# Crystals of space group R3m: calculated band gaps

We calculated the band gaps of 7 crystals of space group R3m at the r2SCAN level with GPAW. The values are listed in the table below. The mean atomic mass is fixed by the chemical formula and is therefore not a result of the calculations.

| crystal | mean atomic mass (u) | band gap (eV) |
|---|---|---|
| InAgAu | 139.9 | 0.00 |
| TaVMoC2 | 70.4 | 0.00 |
| ZrNbSiC | 56.1 | 0.00 |
| CrAgS2 | 56.0 | 1.20 |
| CdSnO3 | 55.8 | 0.17 |
| TiSbO3 | 43.5 | 0.28 |
| ScAlN2 | 25.0 | 3.42 |

In most cases, a crystal whose band gap is larger has a mean atomic mass that is lower. A comparison of CrAgS2 and CdSnO3 runs against this tendency. CrAgS2 has the larger band gap of the two (1.20 eV against 0.17 eV), while its mean atomic mass (56.0 u) is higher than that of CdSnO3 (55.8 u).